Table of density, effective hole mass and mean nearest-neighbour distance for crystals of 5 elements

The table lists density, effective hole mass and mean nearest-neighbour distance for 15 crystals of 5 elements. All values were calculated with PBEsol in VASP.

| crystal | density (g/cm³) | hole mass (mₑ) | mean nearest-neighbour distance (Å) |
|---|---|---|---|
| Ca12Bi2Sb3PO3 (Fmm2) | 4.3 | 0.24 | 2.63 |
| BaLiAgGeSe4 (I-4) | 5.2 | 0.56 | 2.55 |
| Na8Tl2Br2Cl3F5 (Pm) | 4.0 | 0.86 | 2.47 |
| BaAg2GeSeS3 (Cm) | 5.3 | 0.47 | 2.44 |
| Al2Ga2SbAsP2 (C2) | 4.1 | 0.22 | 2.41 |
| AlGa3InAs3P2 (Cm) | 4.7 | 0.15 | 2.41 |
| AlGa3InAsP4 (Cm) | 4.2 | 0.21 | 2.38 |
| Zr3Hf3S2N6O (Cm) | 8.2 | 0.58 | 2.17 |
| Y3AlGa2In2N8 (C222) | 6.6 | 0.77 | 2.16 |
| Al2Ga3InAs4N2 (Cm) | 5.2 | 0.48 | 2.13 |
| LaScAlInO6 (I-4) | 6.1 | 1.14 | 2.00 |
| SrCaGa2H2F8 (I4/mmm) | 3.8 | 7.37 | 1.93 |
| HfSiGePbO8 (Imm2) | 7.8 | 1.62 | 1.87 |
| HfTiSiGeO8 (Imm2) | 6.3 | 1.69 | 1.86 |
| Na2InH4IO4 (P4/nmm) | 3.4 | 1.17 | 1.45 |

In this table, a larger effective hole mass tends to go with a smaller mean nearest-neighbour distance. The tendency has exceptions. BaLiAgGeSe4 and AlGa3InAsP4 are an example of an exception. Although the effective hole mass of BaLiAgGeSe4 is larger, at 0.56 mₑ against 0.21 mₑ, its mean nearest-neighbour distance is larger, at 2.55 Å against 2.38 Å. The mean nearest-neighbour distance is largest for Ca12Bi2Sb3PO3 (2.63 Å) and smallest for Na2InH4IO4 (1.45 Å).